**Single layers: band gap, electron affinity and ionisation energy**

The following table gives the band gap, electron affinity and ionisation energy of 7 single layers. The values are results of r2SCAN+SOC calculations carried out in the unnamed plane-wave code. The crystal structures had been relaxed beforehand with r2SCAN.

```
crystal  band gap (eV)  electron affinity (eV)  ionisation energy (eV)
HfTe2I2          1.256                     4.1                   5.341
ZrTe2I2          1.134                     4.3                   5.424
ThTe3            0.950                     4.7                   5.640
YTe2I2           1.254                     4.5                   5.761
LaTe2I2          1.332                     4.6                   5.896
Hf2SeS3          1.265                     5.1                   6.319
Zr2SeS3          1.182                     5.2                   6.432
```

Of the crystals in the table, Zr2SeS3 has the highest ionisation energy, at 6.432 eV, and HfTe2I2 the lowest, at 5.341 eV. The electron affinity and the ionisation energy broadly go together: crystals whose electron affinity is larger mostly have a higher ionisation energy. ThTe3 and YTe2I2 do not fit the pattern. With 4.7 eV, ThTe3 has a larger electron affinity than YTe2I2 with 4.5 eV, yet the ionisation energy of ThTe3 (5.640 eV) is lower than that of YTe2I2 (5.761 eV). The 4 crystals that contain iodine have a mean ionisation energy of 5.606 eV, the remainder one of 6.130 eV.